Fermi velocity and density of states near the Fermi level of crystals that contain carbon

VASP calculations at the r2SCAN level gave the Fermi velocity and density of states near the Fermi level of the 13 crystals that contain carbon listed here. All calculations use structures relaxed earlier with PBE. The column for mean atomic mass is derived from the formula alone.

| crystal | mean Fermi velocity (×10⁵ m/s) | mean atomic mass (u) | DOS within 0.2 eV of the Fermi level (states/eV per atom) |
|---|---|---|---|
| TaWC (P3m1) | 6.89 | 126 | 0.324 |
| HfTaCN (P3m1) | 4.91 | 96 | 0.182 |
| TaGeSnC (P3m1) | 4.56 | 96 | 0.481 |
| Nb2C (CdI2 type) | 3.41 | 66 | 0.336 |
| VWCN (R3m) | 4.54 | 65 | 0.438 |
| TiTaCN (R3m) | 6.78 | 64 | 0.329 |
| Y2C (R-3m) | 2.37 | 63 | 0.769 |
| WSiC2 (R3m) | 3.42 | 59 | 0.392 |
| NbMoCN (R3m) | 5.44 | 54 | 0.371 |
| TiNbC (P3m1) | 2.66 | 51 | 0.959 |
| NbVC2 (P-6m2) | 3.44 | 42 | 0.486 |
| TiNbC2 (R-3m) | 6.45 | 41 | 0.305 |
| MoSiC2 (R3m) | 3.18 | 37 | 0.365 |

- The highest Fermi velocity belongs to TaWC, the lowest to Y2C.
- Fermi velocity and density of states near the Fermi level mostly move in opposite directions here.
- Compare TaGeSnC and Nb2C: the Fermi velocity is 4.56 ×10⁵ m/s against 3.41 ×10⁵ m/s, the density of states near the Fermi level 0.481 states/eV per atom against 0.336 states/eV per atom, so TaGeSnC combines a higher Fermi velocity with a density of states near the Fermi level that is higher.
- Averaged over the 4 crystals that contain tantalum, the Fermi velocity is 5.79 ×10⁵ m/s. The remaining crystals average 3.88 ×10⁵ m/s.